Change in volume per atom, density of states near the Fermi level, distance to the site's neighbours and substitution energy in point defects in crystals that contain carbon, calculated values

The change in volume per atom, density of states near the Fermi level, distance to the site's neighbours and substitution energy of 7 point defects in crystals that contain carbon are given below. Each value is a calculated result. The calculations used PBEsol in GPAW 26.7.0.

| crystal | crystal structure | defect | change in volume (%) | DOS within 0.4 eV of the Fermi level (states/eV per atom) | mean distance to neighbours (Å) | substitution energy (eV) |
|---|---|---|---|---|---|---|
| Si4GeC3 | P-43m | N-doped, cell of 32 atoms | -5.7 | 0.053 | 1.9271 | -4.7 |
| ZrHfCN | R3m | W-doped, cell of 28 atoms | -1.4 | 0.240 | 2.2555 | 2.8 |
| NbSi3C4 | P3m1 | V-doped, cell of 32 atoms | -1.4 | 0.259 | 1.9714 | -0.4 |
| Si2GeC | P3m1 | Sn-doped, cell of 36 atoms | 1.0 | 0.277 | 2.4702 | 1.2 |
| Ta2C | CdI2 type | Mo-doped, cell of 27 atoms | -0.5 | 0.303 | 2.1424 | 0.7 |
| NbWC | P3m1 | Ta-doped, cell of 27 atoms | 0.5 | 0.370 | 2.1491 | -0.8 |
| MoC | P6_3/mmc | In-doped, cell of 32 atoms | 1.7 | 0.427 | 2.3438 | 5.5 |

Of all crystals here, In-doped MoC has the highest density of states near the Fermi level. Its value is 0.427 states/eV per atom. The lowest density of states near the Fermi level is that of N-doped Si4GeC3, at 0.053 states/eV per atom. Crystals with a larger change in volume per atom mostly have a higher density of states near the Fermi level as well. This is a tendency, not a strict rule. Sn-doped Si2GeC and Mo-doped Ta2C go against this tendency. Sn-doped Si2GeC has the larger change in volume per atom, 1.0 % against -0.5 %. Yet its density of states near the Fermi level is lower, 0.277 states/eV per atom against 0.303 states/eV per atom. The 3 crystals that contain silicon have a mean density of states near the Fermi level of 0.196 states/eV per atom. The remaining crystals average 0.335 states/eV per atom. Each defect is neutral. Its energy assumes that atoms come from or go to the pure elements.